## Calculated change in volume per atom, substitution energy and distance to the site's neighbours of point defects in crystals that contain molybdenum

Below are 9 point defects in crystals that contain molybdenum. For each one, SevenNet calculations at the SevenNet-0 level give the change in volume per atom, substitution energy and distance to the site's neighbours shown.

| crystal | crystal structure | defect | change in volume (%) | substitution energy (eV) | mean distance to neighbours (Å) |
|---|---|---|---|---|---|
| Mo3Sn | Pm-3n | Ga-doped, cell of 32 atoms | -0.975 | -0.683 | 2.8085 |
| Mo3Te4 | R-3 | I-doped, cell of 28 atoms | 1.011 | -0.226 | 2.7802 |
| Al5CuWMo | P4/mmm | Pt-doped, cell of 32 atoms | 0.726 | -1.342 | 2.7592 |
| Ir3Mo | P6_3/mmc | Co-doped, cell of 24 atoms | -0.932 | 0.556 | 2.7319 |
| NbCuWMo | F-43m | Co-doped, cell of 32 atoms | -0.346 | -0.542 | 2.7015 |
| WMoSi2Ge2 | Cmmm | Ga-doped, cell of 36 atoms | -0.013 | -0.124 | 2.6930 |
| MoSi2 | Fmmm | Nb-doped, +0.75% biaxial strain in the (110) plane, cell of 27 atoms | 1.032 | 0.381 | 2.6584 |
| W2MoN3 | P3m1 | Sb-doped, cell of 48 atoms | 1.446 | 1.346 | 2.1978 |
| LiMoC2 | R-3m | W-doped, cell of 28 atoms | 0.195 | 0.167 | 2.1246 |

The substitution energy is highest for Sb-doped W2MoN3, at 1.346 eV, and lowest for Pt-doped Al5CuWMo, at -1.342 eV. You can see a tendency for the distance to the site's neighbours to be smaller where the substitution energy is higher. Co-doped Ir3Mo and Ga-doped WMoSi2Ge2 go against the tendency. The substitution energy of Co-doped Ir3Mo is higher (0.556 eV, compared with -0.124 eV), and still its distance to the site's neighbours is larger: 2.7319 Å compared with 2.6930 Å. The defects here are neutral, and the pure elements serve as the reference for the exchanged atoms.